7 crystals with the antifluorite structure listed. Their lattice thermal conductivity at 300 K and shear modulus were calculated with PBEsol, run in Quantum ESPRESSO.

```
crystal  lattice thermal conductivity at 300 K (W/(m K))  shear modulus (GPa)
Na2S                                                5.72                 18.4
Li2S                                               13.28                 33.6
Li2Te                                               8.48                 18.8
Sr2Si                                               5.34                 18.2
Li2Se                                              10.96                 27.1
K2S                                                 3.93                 10.2
Li2O                                               19.76                 71.1
```

- Shear modulus runs from 10.2 GPa for K2S up to 71.1 GPa for Li2O.
- Sorted by shear modulus, the crystals stand in the same order as sorted by lattice thermal conductivity at 300 K. No exceptions.
- Series with one element swapped down its group: Li2S 33.6 GPa, Na2S 18.4 GPa, K2S 10.2 GPa. Each step lowers shear modulus.